The table lists 11 crystals that contain selenium with their mean nearest-neighbour distance, elastic constant C44 and elastic constant C13. All values were calculated with Stillinger-Weber in LAMMPS.

| crystal | mean nearest-neighbour distance (Å) | C44 (GPa) | C13 (GPa) |
|---|---|---|---|
| ZnHg6Te6Se (R3m) | 2.73 | 14.35 | 32.9 |
| Zn2Hg3Te4Se (R3m) | 2.67 | 15.67 | 34.9 |
| ZnHg2Se3 (I-4m2) | 2.55 | 22.85 | 43.6 |
| Zn4TeSe3 (R3m) | 2.48 | 24.77 | 45.6 |
| Zn2Hg3Se2S3 (R3m) | 2.45 | 24.77 | 48.7 |
| Cd5Te4Se (I-4m2) | 2.76 | 25.29 | 33.4 |
| Cd2HgSe2S (P3m1) | 2.57 | 25.77 | 33.0 |
| Zn3HgSe4 (P-4m2) | 2.48 | 26.40 | 45.7 |
| Zn5Te4Se (I-4m2) | 2.59 | 27.58 | 46.7 |
| ZnCd3Se3S (R3m) | 2.49 | 31.16 | 34.9 |
| Cd3HgSeS3 (P3m1) | 2.54 | 31.24 | 34.8 |

Of all crystals in the table, Cd5Te4Se has the largest mean nearest-neighbour distance and Zn2Hg3Se2S3 the smallest. As a tendency, the elastic constant C13 is lower in crystals whose mean nearest-neighbour distance is larger.

Zn5Te4Se and ZnCd3Se3S go against this. Zn5Te4Se has a larger mean nearest-neighbour distance (2.59 Å against 2.49 Å), yet its elastic constant C13 is higher (46.7 GPa against 34.9 GPa). Compare ZnHg2Se3 (mean nearest-neighbour distance 2.55 Å, elastic constant C13 43.6 GPa) with Cd3HgSeS3 (mean nearest-neighbour distance 2.54 Å, elastic constant C13 34.8 GPa). The mean nearest-neighbour distances nearly match, the elastic constants C13 do not.